### Computed maximum shift of a host atom and outward shift of the neighbours of point defects in crystals that contain zirconium

All 15 point defects in crystals that contain zirconium in the table were run through LAMMPS with EAM to obtain their maximum shift of a host atom and outward shift of the neighbours.

| crystal | crystal structure | defect | max. shift of a host atom (Å) | mean outward shift of neighbours (Å) |
|---|---|---|---|---|
| Zr2Ta3 | R-3m | Ta vacancy (14-fold site), cell of 34 atoms | 1.484 | -0.142 |
| Zr2Al | I4/mcm | Al vacancy, −0.8% biaxial strain in the (001) plane, cell of 23 atoms | 0.151 | -0.115 |
| ZrAl3 | I4/mmm | Al-on-Zr antisite, cell of 36 atoms | 0.060 | -0.048 |
| ZrCo2 | cubic Laves | Co-on-Zr antisite, cell of 24 atoms | 0.112 | -0.035 |
| ZrMo2 | cubic Laves | Mo-on-Zr antisite, cell of 24 atoms | 0.032 | -0.026 |
| ZrAg | R-3m | Ag-on-Zr antisite, cell of 32 atoms | 0.030 | -0.025 |
| ZrAl2 | P6_3/mmc | Zr vacancy, cell of 35 atoms | 0.067 | -0.017 |
| Zr | P6/mmm | Zr vacancy (14-fold site), cell of 35 atoms | 0.050 | -0.013 |
| ZrW2 | I4_1/amd | Zr vacancy, −2.4% biaxial strain in the (001) plane, cell of 23 atoms | 0.033 | 0.002 |
| ZrCu5 | F-43m | Cu vacancy (16-fold site), cell of 23 atoms | 0.028 | 0.018 |
| ZrNi5 | F-43m | Zr-on-Ni antisite (16-fold site), cell of 24 atoms | 0.077 | 0.036 |
| ZrFe2 | cubic Laves | Zr-on-Fe antisite, cell of 24 atoms | 0.070 | 0.069 |
| ZrCu4Ag | F-43m | Zr-on-Cu antisite, cell of 24 atoms | 0.102 | 0.090 |
| Zr2Ni | I4/mcm | Zr-on-Ni antisite, cell of 24 atoms | 0.120 | 0.108 |
| Zr4CoAu | I422 | Zr-on-Co antisite, cell of 24 atoms | 0.123 | 0.113 |

For this set, outward shift of the neighbours shows no obvious dependence on maximum shift of a host atom. At the top of the range sits the Zr-on-Co antisite in Zr4CoAu, with an outward shift of the neighbours of 0.113 Å. The Ta vacancy in Zr2Ta3 is at the bottom with -0.142 Å.